Listed below are 12 crystals that contain caesium, each with its formation energy, minimum direct gap and volume per atom as calculated with WC in SIESTA.

```
crystal,formation energy (eV/atom),minimum direct gap (eV),volume per atom (Å³)
CsRbHfF6 (P3m1),-3.7085,7.5,17.6
CsRbBi2F8 (P2/m),-2.7610,4.5,18.5
Cs2BrF (Heusler),-2.3197,4.9,31.6
Cs2BrCl (Heusler),-2.1773,4.9,35.6
CsBr (CsCl type),-2.1347,4.7,37.6
Cs2IBr (Heusler),-2.0235,4.2,41.7
CsPbBr2Cl (P4/mmm),-1.5826,1.5,39.3
Cs2GeSnBr6 (P4/m),-1.4474,0.4,35.8
Cs2GeSnI6 (P4/m),-1.2283,0.2,43.1
CsNaSe (P4/nmm),-0.9338,1.6,35.8
Cs4NiPdAs4 (C2/m),-0.5618,0.6,31.7
Cs4NiPdSb4 (C2/m),-0.4817,0.4,36.6
```

Of the crystals listed, CsRbHfF6 has the largest minimum direct gap, 7.5 eV, and Cs2GeSnI6 the smallest, 0.2 eV. Broadly, the formation energy and the minimum direct gap move in opposite directions, with some exceptions. Against this tendency, Cs2BrCl has a higher formation energy than CsRbBi2F8 (-2.1773 eV/atom against -2.7610 eV/atom) but a larger minimum direct gap (4.9 eV against 4.5 eV). Among the 3 crystals that contain fluorine, the mean minimum direct gap is 5.6 eV, compared with 2.1 eV for the remaining ones.